## Calculated ionisation energy, minimum direct gap and electron affinity of films with (11-20) faces

The following table gathers 8 films with (11-20) faces. For each of them, the ionisation energy, minimum direct gap and electron affinity were obtained by calculation with PBE in SIESTA 5.4.2. The structures used here are not relaxed with the present method but had been relaxed earlier with PBEsol.

| crystal | crystal structure | film | ionisation energy (eV) | minimum direct gap (eV) | electron affinity (eV) |
|---|---|---|---|---|---|
| GaIn4Sb2P3(11-20) | R3m | 6.4 Å | 4.82 | 0.45 | 4.399 |
| BiSb(11-20) | R3m | 13.3 Å | 4.30 | 0.36 | 4.069 |
| Ga2SbP(11-20) | P3m1 | 8.1 Å | 4.80 | 1.45 | 3.679 |
| ZnCdTe2(11-20) | R3m | 6.6 Å | 5.13 | 1.90 | 3.311 |
| Al4C3(11-20) | R-3m | 6.7 Å | 4.64 | 1.67 | 3.210 |
| Y2PdPtBi2(11-20) | R3m | 4.7 Å | 3.23 | 0.29 | 2.936 |
| LaAlH6(11-20) | R-3m | 6.4 Å | 5.23 | 2.82 | 2.743 |
| RbCd4As3(11-20) | R-3m | 4.5 Å | 3.87 | 1.27 | 2.604 |

Of all the crystals in the table, LaAlH6(11-20) has the largest minimum direct gap, 2.82 eV, and Y2PdPtBi2(11-20) the smallest, 0.29 eV. The minimum direct gap tends to follow the ionisation energy. Crystals whose ionisation energy is higher mostly show a larger minimum direct gap, though not in every case. One departure from the rule is found in GaIn4Sb2P3(11-20), whose ionisation energy of 4.82 eV is higher than the 4.64 eV of Al4C3(11-20), while its minimum direct gap of 0.45 eV is smaller than the 1.67 eV of Al4C3(11-20).